# Elastic constant C11, elastic constant C12, shear modulus and volume per atom of crystals that contain chlorine, as calculated

Let's start with the table. It holds the elastic constant C11, elastic constant C12, shear modulus and volume per atom of 8 crystals that contain chlorine, all computed with PBE in GPAW.

```
crystal                    C11 (GPa)  C12 (GPa)  shear modulus (GPa)  volume per atom (Å³)
K2HCl (R-3m)                    25.1        9.3                 8.99                 27.69
CsRbCl2O6 (R3m)                 26.8       10.2                 4.63                 21.27
Rb4Br3Cl (Pm-3m)                28.4        4.5                 6.65                 41.85
Na6CdCl8 (Fm-3m)                38.5       11.4                11.77                 24.51
Li6NiCl8 (Fm-3m)                48.5       19.9                17.54                 18.08
KCdCl3 (cubic perovskite)       56.1       18.8                12.64                 28.80
YCl3 (ReO3 type)                96.2        6.8                16.75                 36.69
Sc2PBrCl2 (P4/mmm)             131.7       22.6                34.23                 23.94
```

The volume per atom and the elastic constant C12 mostly pull in opposite directions here. Where the volume per atom is larger, the elastic constant C12 is usually lower. Not every pair fits. For KCdCl3 the volume per atom is 28.80 Å³ and for CsRbCl2O6 it is 21.27 Å³, so KCdCl3 is ahead there. Its elastic constant C12, however, is higher: 18.8 GPa for KCdCl3, 10.2 GPa for CsRbCl2O6. If you scan the volume per atom column, the top value belongs to Rb4Br3Cl with 41.85 Å³ and the bottom value to Li6NiCl8 with 18.08 Å³.